**Crystals of space group P2/m: calculated band gap and volume per atom**

Below are 6 crystals of space group P2/m. For each one, VASP 6.6.1 calculations at the SCAN+rVV10 level give the band gap and volume per atom shown.

```
crystal    band gap (eV)  volume per atom (Å³)
FeCo2Ni              0.0                  10.8
FeNiPt2              0.0                  13.2
FeNiPd2              0.0                  13.2
ZrHfS4               1.2                  22.5
Bi4Te4SO             0.3                  29.5
Bi4Te4SeS            0.3                  32.1
```

The volume per atom ranges from 10.8 Å³ for FeCo2Ni up to 32.1 Å³ for Bi4Te4SeS. You can see a tendency for the volume per atom to be larger where the band gap is larger. Compare ZrHfS4 and Bi4Te4SeS: the band gap is 1.2 eV for ZrHfS4 and 0.3 eV for Bi4Te4SeS, while the volume per atom is 22.5 Å³ and 32.1 Å³. So ZrHfS4 has the larger band gap but a smaller volume per atom. Averaged over the 3 crystals that contain iron, the volume per atom comes to 12.4 Å³. The other crystals give a mean of 28.0 Å³.